For 6 crystals of four elements, we calculated the minimum direct gap and effective electron mass. The calculations used r2SCAN+D3(BJ)-ATM and were carried out in the unnamed plane-wave code. These calculations start from structures relaxed with PBEsol. The mean atomic mass needs no simulation. Each formula determines it.

| crystal | minimum direct gap (eV) | mean atomic mass (u) | electron mass (mₑ) |
|---|---|---|---|
| AlGa2In2As5 (R3m) | 0.4 | 77.1 | 0.045 |
| ZrHf2Sn3N8 (P1) | 1.6 | 65.5 | 0.290 |
| NaLiGa2Se4 (C222_1) | 2.5 | 60.7 | 0.294 |
| SrCaAsI (Pmm2) | 1.5 | 82.4 | 0.325 |
| ZrHf2Si3N8 (P1) | 3.1 | 46.0 | 1.042 |
| ZrHf2Ge3N8 (P1) | 2.7 | 55.6 | 1.324 |

The effective electron mass is largest for ZrHf2Ge3N8 (1.324 mₑ) and smallest for AlGa2In2As5 (0.045 mₑ). Crystals with a larger minimum direct gap tend to have a larger effective electron mass as well.

Compare ZrHf2Sn3N8 with SrCaAsI. The minimum direct gap is 1.6 eV for ZrHf2Sn3N8 and 1.5 eV for SrCaAsI. The effective electron mass is 0.290 mₑ for ZrHf2Sn3N8 and 0.325 mₑ for SrCaAsI. So ZrHf2Sn3N8 has the larger minimum direct gap but the smaller effective electron mass. Split the table in two. The 3 crystals that contain zirconium average 0.885 mₑ in effective electron mass, and the remaining ones average 0.221 mₑ.